Here we compare 8 crystals of two elements by their estimated Vickers hardness, mean nearest-neighbour distance, transverse speed of sound and maximum zone-centre phonon frequency without LO shift. The values are not measured but calculated, with PBE+D3(BJ) in GPAW.

\begin{tabular}{lrrrr}
\hline
crystal & estimated Vickers hardness (GPa) & mean nearest-neighbour distance (Å) & transverse speed of sound (km/s) & max. phonon at Γ, no LO shift (cm⁻¹) \\
\hline
InSb & 3.0 & 2.8232 & 1.9 & 174.15 \\
GaSb & 4.6 & 2.6530 & 2.3 & 223.91 \\
InAs & 3.8 & 2.6430 & 2.1 & 209.82 \\
InP & 4.8 & 2.5487 & 2.6 & 298.16 \\
GaAs & 6.2 & 2.4689 & 2.8 & 268.51 \\
GaP & 7.6 & 2.3762 & 3.5 & 366.61 \\
AlP & 7.1 & 2.3629 & 4.5 & 442.90 \\
GaN & 14.7 & 1.9798 & 4.1 & 572.51 \\
\hline
\end{tabular}

On the whole, the transverse speed of sound is lower where the mean nearest-neighbour distance is larger, though the tendency is not without exceptions. An exception is GaSb: its mean nearest-neighbour distance is larger than that of InAs (2.6530 Å against 2.6430 Å), yet its transverse speed of sound is higher (2.3 km/s against 2.1 km/s). The mean transverse speed of sound is 2.2 km/s for the 3 crystals that contain indium and 3.4 km/s for the rest of the table. In the series InP 2.6 km/s, InAs 2.1 km/s, InSb 1.9 km/s, only one element changes, moving down its group, and the transverse speed of sound falls at each step.